We calculated the band gap, mean nearest-neighbour distance and electron affinity for 7 films with (100) faces that contain oxygen using PBEsol in Quantum ESPRESSO, and the results are gathered in the table.

| crystal | crystal structure | film | band gap (eV) | mean nearest-neighbour distance (Å) | electron affinity (eV) |
|---|---|---|---|---|---|
| TiSnO4(100) | Pmn2_1 | 6.2 Å | 1.683 | 1.875 | 5.1 |
| Na3VO4(100) | I-42m | 12.5 Å | 2.496 | 1.912 | 2.9 |
| LiGaO2(100) | Pna2_1 | 5.4 Å | 3.398 | 1.807 | 2.6 |
| KLaC2O6(100) | Pmn2_1 | 7.7 Å | 3.425 | 1.521 | 2.3 |
| HfO2(100) | P4_2/nmc | 3.6 Å | 3.926 | 1.981 | 2.2 |
| ScAlO3(100) | C2/m | 6.2 Å | 4.481 | 1.829 | 2.1 |
| BaCO3(100) | C2/m | 10.1 Å | 3.890 | 1.558 | 1.4 |

At 4.481 eV, ScAlO3(100) tops the table in band gap, while TiSnO4(100) sits at the bottom with 1.683 eV. By and large, the electron affinity and the band gap move in opposite directions here: where the electron affinity is larger, the band gap is usually smaller. A case that breaks the pattern is HfO2(100). Its electron affinity of 2.2 eV is larger than the 1.4 eV of BaCO3(100), and yet its band gap, at 3.926 eV, is larger than the 3.890 eV of BaCO3(100).